### Mean nearest-neighbour distance and density across crystals of space group Immm

The mean nearest-neighbour distance and density of 8 crystals of space group Immm were calculated with LDA in Quantum ESPRESSO 7.5 and are gathered in the table that follows. Unlike the other columns, the mean atomic mass comes from the formula alone and not from the calculations.

| crystal | mean nearest-neighbour distance (Å) | density (g/cm³) | mean atomic mass (u) |
|---|---|---|---|
| Mg4ZnO5 | 2.078 | 4.4 | 24.26 |
| Mg4CdO5 | 2.078 | 4.9 | 28.96 |
| Mn3SeS2 | 2.391 | 5.8 | 51.32 |
| Mg4HgO5 | 2.070 | 6.2 | 37.78 |
| Ba2CuO3 | 2.163 | 6.6 | 64.37 |
| Cd2HgH6 | 1.961 | 7.2 | 47.94 |
| CoW2B2 | 2.079 | 15.0 | 89.65 |
| VPt2 | 2.653 | 17.6 | 147.03 |

On the whole, the mean atomic mass follows the mean nearest-neighbour distance. Where the mean nearest-neighbour distance is larger, the mean atomic mass is usually higher too. Not every pair follows it, however. For Mg4ZnO5 the mean nearest-neighbour distance is 2.078 Å and for Cd2HgH6 it is 1.961 Å, so Mg4ZnO5 has the larger mean nearest-neighbour distance, but its mean atomic mass of 24.26 u is lower than the 47.94 u found for Cd2HgH6. A near match in mean nearest-neighbour distance (2.078 Å for Mg4ZnO5, 2.079 Å for CoW2B2) does not carry over to the mean atomic mass, which is 24.26 u for Mg4ZnO5 and 89.65 u for CoW2B2. The mean nearest-neighbour distance ranges from 1.961 Å for Cd2HgH6 to 2.653 Å for VPt2.